Calculated with PBE+U in VASP 6.6.1, the mean nearest-neighbour distance and effective electron mass of 11 crystals that contain tin are collected in the table below. Mean atomic masses in the table follow from the formulas and are not results of the calculations.

```
crystal              mean atomic mass (u)  mean nearest-neighbour distance (Å)  electron mass (mₑ)
Mg2SiSnO6 (R3)                      29.14                                1.898                 0.4
Hf3SnO8 (Pm-3m)                     65.18                                2.204                 0.3
Sr2TiSnO6 (Fm-3m)                   43.78                                2.167                 0.5
Ba2TiSnO6 (Fm-3m)                   53.72                                2.196                 0.5
Ba3Ti2SnO9 (P4/mmm)                 51.36                                2.204                 0.4
BaZrTiSnO6 (F-43m)                  49.11                                2.190                 0.7
TiSi2SnO8 (Pm)                      29.23                                1.863                 0.9
Sr3Ti2SnO9 (P4/mmm)                 41.42                                2.159                 0.7
BaSrTiSnO6 (F-43m)                  48.75                                2.189                 0.5
TiSnPb2O6 (Fm-3m)                   67.70                                2.170                 0.3
BaTiSnPbO6 (F-43m)                  60.71                                2.183                 0.4
```

With almost equal mean nearest-neighbour distance (2.167 Å for Sr2TiSnO6, 2.170 Å for TiSnPb2O6), the two still differ clearly in mean atomic mass: 43.78 u and 67.70 u. The table shows a tendency for a larger mean nearest-neighbour distance to go along with a higher mean atomic mass. Ba3Ti2SnO9 and TiSnPb2O6 go against this tendency. The mean nearest-neighbour distance of Ba3Ti2SnO9 is larger (2.204 Å against 2.170 Å), but its mean atomic mass is lower (51.36 u against 67.70 u). Whether every crystal listed here can actually be made is not settled by these calculations. Some are known only on paper.